# Computed bulk modulus and volume per atom, crystals that contain lead

I ran TPSS calculations in VASP 6.6.1 for 6 crystals that contain lead and collected their bulk modulus and volume per atom in the table below.

| crystal | structure | bulk modulus (GPa) | volume per atom (Å³) |
|---|---|---|---|
| KPbF3 | cubic perovskite | 41.56 | 22.5 |
| PbZrO3 | cubic perovskite | 165.36 | 14.4 |
| MgPb3 | Cu3Au type | 43.79 | 28.7 |
| SnPbO3 | cubic perovskite | 164.82 | 13.6 |
| PbTiO3 | cubic perovskite | 188.89 | 12.2 |
| HfPbO3 | cubic perovskite | 175.16 | 14.1 |

- As a rule in this table, a larger volume per atom goes together with a lower bulk modulus.
- One pair that does not fit is PbZrO3 (volume per atom 14.4 Å³, bulk modulus 165.36 GPa) and SnPbO3 (volume per atom 13.6 Å³, bulk modulus 164.82 GPa). The volume per atom of PbZrO3 is larger, and still its bulk modulus is higher.
- The bulk modulus ranges from 41.56 GPa for KPbF3 to 188.89 GPa for PbTiO3.